### Calculated densities of states near the Fermi level for crystals of space group F-43m

This log entry collects the densities of states near the Fermi level of 8 crystals of space group F-43m, calculated at the r2SCAN+rVV10 level in VASP 6.6.1. Before these calculations, all crystal structures had been relaxed with PBE. The mean atomic mass follows from the formula alone and is not an output of the runs.

```
crystal     mean atomic mass (u)  DOS within 0.2 eV of the Fermi level (states/eV per atom)
Be5Pd                      25.25                                                        0.1
BaSrHfNbO6                 59.23                                                        0.2
Mn2CoGe                    60.36                                                        0.9
InNiCuPd                   85.87                                                        0.5
NiCuAgSn                   87.20                                                        0.4
InCu2Au                   109.72                                                        0.3
Cu2AuSn                   110.69                                                        0.2
Cu2AuPt                   129.79                                                        0.3
```

Across these crystals, density of states near the Fermi level and mean atomic mass do not follow each other in any evident way. Mn2CoGe has the highest density of states near the Fermi level of the set, 0.9 states/eV per atom, while the lowest density of states near the Fermi level is that of Be5Pd, 0.1 states/eV per atom.